Calculated values of lattice parameter a and shear modulus for crystals of space group P31m that contain phosphorus

I ran PBE calculations in VASP for 9 crystals of space group P31m that contain phosphorus, and the table gives the lattice parameter a and shear modulus that came out of them.

```
crystal	a (Å)	shear modulus (GPa)
B6Sb3As2P	6.11	102.5
Al6Sb3As2P	7.26	33.0
B6As2PN3	5.15	133.5
Al6As3P2N	6.63	46.4
Al2Ga3InP3N3	6.18	54.5
Al5InP6	6.81	42.9
Al6As5P	6.96	39.7
Al3GaIn2P6	6.91	40.6
Al3Ga3Sb3AsP2	7.19	35.2
```

I find the largest lattice parameter a for Al6Sb3As2P, 7.26 Å, and the smallest for B6As2PN3, 5.15 Å. Ordering the table by lattice parameter a from top to bottom orders it by shear modulus from bottom to top.

A similar lattice parameter a does not guarantee a similar shear modulus. B6Sb3As2P has 6.11 Å and Al2Ga3InP3N3 has 6.18 Å, but their shear moduli are 102.5 GPa and 54.5 GPa. The mean lattice parameter a is 5.99 Å for the 3 crystals that contain nitrogen and 6.87 Å for all other crystals here.